This table collects MACE-MPA-0 results for the volume per atom, transverse speed of sound and longitudinal speed of sound of 14 crystals of three elements. I performed the calculations with MACE.

| crystal | structure | volume per atom (Å³) | transverse speed of sound (km/s) | longitudinal speed of sound (km/s) |
|---|---|---|---|---|
| Zn3HgSe4 | Cm | 25.4 | 1.854 | 3.663 |
| TiOsAs | P31m | 15.3 | 2.615 | 5.246 |
| Lu2Ge2O7 | Fd-3m | 11.0 | 3.722 | 6.575 |
| Al7As3P4 | R3m | 21.8 | 3.692 | 7.004 |
| TaNbCo4 | F-43m | 12.8 | 2.643 | 5.574 |
| CoPdPt | I4mm | 14.2 | 2.500 | 4.815 |
| V6NiSi | P-4m2 | 12.6 | 3.529 | 6.504 |
| AlCuO2 | R3m | 11.6 | 2.715 | 5.915 |
| RbKTe3 | Cmc2_1 | 42.7 | 1.208 | 2.268 |
| TiFeTe | half-Heusler | 16.3 | 2.727 | 5.805 |
| TiAl2Ni | Heusler | 13.8 | 3.478 | 6.861 |
| ZrHfB2 | P4/mmm | 14.6 | 3.124 | 5.650 |
| TiWC2 | Pmm2 | 10.5 | 3.653 | 7.158 |
| ZrNbRu2 | P4/mmm | 16.9 | 1.979 | 4.889 |

I find the highest transverse speed of sound for Lu2Ge2O7 and the lowest for RbKTe3, at 3.722 km/s and 1.208 km/s respectively. Crystals with a higher longitudinal speed of sound tend to have a higher transverse speed of sound as well. An exception: AlCuO2 has a higher longitudinal speed of sound than ZrHfB2 (5.915 km/s against 5.650 km/s), yet its transverse speed of sound of 2.715 km/s is lower than the 3.124 km/s of ZrHfB2.